## Results for crystals that contain titanium: density of states near the Fermi level, formation energy and mean nearest-neighbour distance

Below are calculated values for 13 crystals that contain titanium. The table gives the density of states near the Fermi level, formation energy and mean nearest-neighbour distance, computed with PBE in GPAW.

\begin{tabular}{lrrrr}
\hline
crystal & structure & DOS within 0.2 eV of the Fermi level (states/eV per atom) & formation energy (eV/atom) & mean nearest-neighbour distance (Å) \\
\hline
Ti2Mo & P-3m1 & 1.325 & -0.078 & 2.6989 \\
TiMo2 & CdI2 type & 1.084 & -0.117 & 2.7065 \\
TiAl3 & P4/mmm & 0.762 & -0.174 & 2.7962 \\
TiNbC & R3m & 0.755 & -0.597 & 2.1377 \\
TiVSiGe & Pmm2 & 0.677 & -0.332 & 2.5791 \\
TiVGe2 & Pmm2 & 0.668 & -0.301 & 2.6618 \\
TiVGe2 & Immm & 0.614 & -0.291 & 2.5769 \\
Ti2NbN3 & I4/mmm & 0.443 & -1.461 & 2.1156 \\
Ti2N & I4\_1/amd & 0.441 & -1.289 & 2.0535 \\
Zr3TiN4 & Pm-3m & 0.399 & -1.704 & 2.2598 \\
Ti3CN2 & P-3m1 & 0.394 & -1.446 & 2.1289 \\
Ti4AlInC2 & P-6m2 & 0.329 & -0.726 & 2.3284 \\
TiCrO4 & Cmmm & 0.281 & -2.403 & 1.9295 \\
\hline
\end{tabular}

- Crystals with a larger mean nearest-neighbour distance mostly have a higher formation energy as well.
- An exception to the trend: Zr3TiN4 has a larger mean nearest-neighbour distance than Ti2N (2.2598 Å against 2.0535 Å), but a lower formation energy (−1.704 eV/atom against −1.289 eV/atom).
- At the top of the range in mean nearest-neighbour distance is TiAl3, with 2.7962 Å. At the bottom is TiCrO4, with 1.9295 Å.